Each row is one of 10 point defects in crystals that contain cadmium. The columns hold the distance to the site's neighbours and change in volume per atom. We calculated them in SevenNet with SevenNet-0.

| crystal | crystal structure | defect | mean distance to neighbours (Å) | change in volume (%) |
|---|---|---|---|---|
| Cd3Hg4Te7 | R3m | 14.3% P | 2.638 | −4.044 |
| Cd2TeSe | R3m | 25% P | 2.525 | −3.372 |
| MgCdSn2O6 | R3 | Al-doped, cell of 40 atoms | 2.020 | −1.268 |
| MgCdTe2 | P3m1 | Cl-doped, cell of 36 atoms | 2.906 | −0.487 |
| CdSbS2Br | C2/m | 16.7% Se | 2.669 | −0.356 |
| VCdAgO4 | Pnma | Mg-doped, cell of 28 atoms | 2.094 | −0.245 |
| ZnCdHg2Te4 | Pmm2 | In-doped, cell of 32 atoms | 2.879 | 0.338 |
| Cd4TeS3 | P-43m | Br-doped, cell of 32 atoms | 2.973 | 1.637 |
| CdCu2SnS4 | I-42m | 12.5% Mg | 2.455 | 1.889 |
| CdO | rock salt | P-doped, cell of 32 atoms | 2.539 | 3.135 |

Sort the crystals by the change in volume per atom, and the distance to the site's neighbours shows no clear pattern.